Crystals that contain nitrogen: volume per atom, elastic constant C11, elastic constant C12 and elastic constant C13

This table records the volume per atom, elastic constant C11, elastic constant C12 and elastic constant C13 calculated for 9 crystals that contain nitrogen. UPET was used with PET-OMat-S throughout.

| crystal | volume per atom (Å³) | C11 (GPa) | C12 (GPa) | C13 (GPa) |
|---|---|---|---|---|
| TaCr5N6 (P-6m2) | 8.608 | 581 | 214 | 183 |
| Ta2Nb2CrN5 (P-6m2) | 10.578 | 553 | 169 | 130 |
| TaMoN2 (P-6) | 11.170 | 458 | 282 | 203 |
| Zr2Ta3CrN6 (P3m1) | 11.164 | 390 | 130 | 203 |
| LaSc2N3 (P-3m1) | 13.674 | 268 | 87 | 87 |
| ScBN2 (R-3m) | 8.395 | 242 | 343 | 113 |
| AlB3As2N2 (R3m) | 11.199 | 144 | 261 | 58 |
| CuAgN (P6_3/mmc) | 13.053 | 121 | 272 | 69 |
| Ga2InSbN2 (I-4m2) | 18.447 | 102 | 79 | 70 |

Crystals with a higher elastic constant C13 mostly had a higher elastic constant C11 as well. One counterexample was Zr2Ta3CrN6, whose elastic constant C13 of 203 GPa was higher than that of Ta2Nb2CrN5, at 130 GPa. Its elastic constant C11, 390 GPa, was nevertheless lower than the 553 GPa found for Ta2Nb2CrN5. The 4 crystals that contain tantalum had a mean elastic constant C13 of 180 GPa, the others one of 79 GPa.